### Table of density and volume per atom for crystals that contain iodine

The density and volume per atom of 15 crystals that contain iodine follow. They were calculated with VASP, using PBE+D3(BJ).

<table>
<tr><th>crystal</th><th>structure</th><th>density (g/cm³)</th><th>volume per atom (Å³)</th></tr>
<tr><td>NaI</td><td>Cmmm</td><td>3.801</td><td>32.743</td></tr>
<tr><td>MgI2</td><td>P6_3mc</td><td>4.589</td><td>33.546</td></tr>
<tr><td>Li4I3Cl</td><td>P3m1</td><td>3.340</td><td>27.587</td></tr>
<tr><td>ZnCdI2Br2</td><td>Pmm2</td><td>4.794</td><td>34.142</td></tr>
<tr><td>Hg2PI</td><td>P3m1</td><td>7.288</td><td>31.846</td></tr>
<tr><td>LiAsI4</td><td>C2/m</td><td>5.056</td><td>32.269</td></tr>
<tr><td>Sn2I3Br3</td><td>Pm</td><td>4.868</td><td>36.579</td></tr>
<tr><td>SbI3Cl8</td><td>P-1</td><td>3.426</td><td>31.753</td></tr>
<tr><td>AuSbPI</td><td>Pmc2_1</td><td>8.125</td><td>24.351</td></tr>
<tr><td>SiPbI6</td><td>C2</td><td>5.282</td><td>39.167</td></tr>
<tr><td>ZrI4</td><td>C2/c</td><td>5.063</td><td>39.279</td></tr>
<tr><td>Sb4As3I3</td><td>C2/m</td><td>6.124</td><td>29.622</td></tr>
<tr><td>SbIF4</td><td>P4/nmm</td><td>4.563</td><td>19.691</td></tr>
<tr><td>ZnHgAsI</td><td>P3m1</td><td>6.632</td><td>29.283</td></tr>
<tr><td>NbSbI4Cl4</td><td>Cmmm</td><td>4.553</td><td>31.518</td></tr>
</table>

The volume per atom does not predict the density here. No clear tendency is visible. We use one relation throughout. Density in g/cm³ is 1.6605 times the mean atomic mass in u, divided by the volume per atom in Å³. The density is highest for AuSbPI, 8.125 g/cm³, and lowest for Li4I3Cl, 3.340 g/cm³.